The formation energy and maximum atomic spin moment given here for 16 crystals that contain fluorine came from PBE calculations run in Quantum ESPRESSO. The mean atomic mass in the table was not a result of the calculations but followed from the formula.

```
crystal            formation energy (eV/atom)  max. spin moment of an atom (μB)  mean atomic mass (u)
V3C2F (P-4m2)                           -0.57                             0.532                    33
Co4S5F3 (Imm2)                          -0.65                             1.418                    38
LiMn2N2F2 (Cm)                          -1.26                             3.152                    26
BaMnSbF (P4/nmm)                        -1.75                             3.798                    83
PtMoPb2F12 (C2/m)                       -2.09                             1.043                    58
K2InCoF6 (Fm-3m)                        -2.25                             2.349                    37
K2FeCuF6 (P4/mmm)                       -2.26                             3.678                    31
Cs3CuF5 (P4/mbm)                        -2.34                             0.672                    62
Na2MnFeF6 (C2/m)                        -2.37                             4.208                    27
LiFeF4 (I4_1/amd)                       -2.38                             3.795                    23
Cr2F5 (C2/c)                            -2.47                             2.937                    28
LiMnF3 (Pccn)                           -2.65                             4.201                    24
MgMn2F6 (P-3m1)                         -2.65                             4.325                    28
AlFeF5 (Immm)                           -2.82                             3.335                    25
MgMnF4 (Cmmm)                           -2.94                             4.218                    26
Al2FeF9 (P-3m1)                         -3.14                             3.981                    23
```

A larger maximum atomic spin moment tended to go with a lower formation energy in this table. Not every pair followed it. LiMn2N2F2 had a larger maximum atomic spin moment than Cs3CuF5 (3.152 μB against 0.672 μB), but a formation energy of -1.26 eV/atom, which was higher than the -2.34 eV/atom of Cs3CuF5. Of all entries, MgMn2F6 had the largest maximum atomic spin moment, at 4.325 μB, and V3C2F the smallest, at 0.532 μB.